For 8 films that contain molybdenum, the surface energy, mean nearest-neighbour distance and density of states near the Fermi level were obtained from PBEsol calculations carried out with the unnamed plane-wave code, and the results are collected in the following table.

| crystal | crystal structure | film | surface energy (J/m²) | mean nearest-neighbour distance (Å) | DOS within 0.2 eV of the Fermi level (states/eV per atom) |
|---|---|---|---|---|---|
| MoSiC2(11-20) | P3m1 | 7.7 Å | 2.2 | 1.8863 | 0.5 |
| MoGeO2(11-20) | R-3m | 5.6 Å | 1.1 | 2.0259 | 0.3 |
| TaV2MoC4(010) | C2/m | 4.5 Å | 3.4 | 2.0465 | 0.7 |
| NaMoO2(11-20) | R-3m | 7.1 Å | 1.3 | 2.1022 | 0.2 |
| WMoN2(100) | Pmm2 | 12.8 Å | 2.2 | 2.1295 | 0.6 |
| Ba2MoO4(001) | I4/mmm | 6.7 Å | 0.5 | 2.2383 | 0.5 |
| Ni4Mo(100) | I4/m | 11.3 Å | 3.2 | 2.4409 | 1.0 |
| Ag2Mo3(100) | C2/m | 13.6 Å | 2.8 | 2.5214 | 0.7 |

A higher surface energy is usually accompanied by a higher density of states near the Fermi level in this table. Not every crystal fits. NaMoO2(11-20) has a higher surface energy than Ba2MoO4(001) (1.3 J/m² against 0.5 J/m²), but a lower density of states near the Fermi level (0.2 states/eV per atom against 0.5 states/eV per atom).